Results for crystals that contain nitrogen: maximum zone-centre phonon frequency without LO shift and mean nearest-neighbour distance

This table contains maximum zone-centre phonon frequency without LO shift and mean nearest-neighbour distance of 18 crystals that contain nitrogen. The values come from SevenNet-0 calculations run in SevenNet.

| crystal | structure | max. phonon at Γ, no LO shift (cm⁻¹) | mean nearest-neighbour distance (Å) |
|---|---|---|---|
| CaZrN2 | R-3m | 564.85 | 2.334 |
| YGaN2 | P4/mmm | 557.35 | 2.305 |
| ZrHf2NbN4 | P4/mmm | 527.97 | 2.212 |
| Zr3Hf2Ti2N7 | C2/m | 562.35 | 2.205 |
| YSc3Ga3In2N9 | P31m | 573.88 | 2.192 |
| Sc2Al3In2N7 | R3m | 681.25 | 2.166 |
| HfTi3NbN5 | R3m | 569.96 | 2.160 |
| TaVN2 | Imm2 | 470.94 | 2.145 |
| Sc3Ga2N5 | C2/m | 608.00 | 2.140 |
| Nb2CrCN2 | Imm2 | 562.17 | 2.122 |
| VN | rock salt | 271.57 | 2.063 |
| VCr2N3 | P-6m2 | 682.61 | 2.050 |
| ScGaN2 | P3m1 | 610.12 | 2.004 |
| Hf3Ge3N8 | R3 | 765.75 | 1.908 |
| KTeCN | Pbcm | 1937.06 | 1.892 |
| Y2Al5BN8 | P3m1 | 1127.64 | 1.874 |
| Si3Sn3N8 | C2 | 872.95 | 1.815 |
| ScB4N5 | R3m | 1266.45 | 1.579 |

The data show a tendency for maximum zone-centre phonon frequency without LO shift to decrease as mean nearest-neighbour distance increases: entries with a larger mean nearest-neighbour distance mostly have a lower maximum zone-centre phonon frequency without LO shift. The tendency does not hold for CaZrN2 compared with VN. With mean nearest-neighbour distance values of 2.334 Å and 2.063 Å, their maximum zone-centre phonon frequencies without LO shift are 564.85 cm⁻¹ and 271.57 cm⁻¹, so the maximum zone-centre phonon frequency without LO shift of CaZrN2 is higher. The mean nearest-neighbour distance of KTeCN (1.892 Å) is close to that of Y2Al5BN8 (1.874 Å), while their maximum zone-centre phonon frequencies without LO shift are 1937.06 cm⁻¹ and 1127.64 cm⁻¹.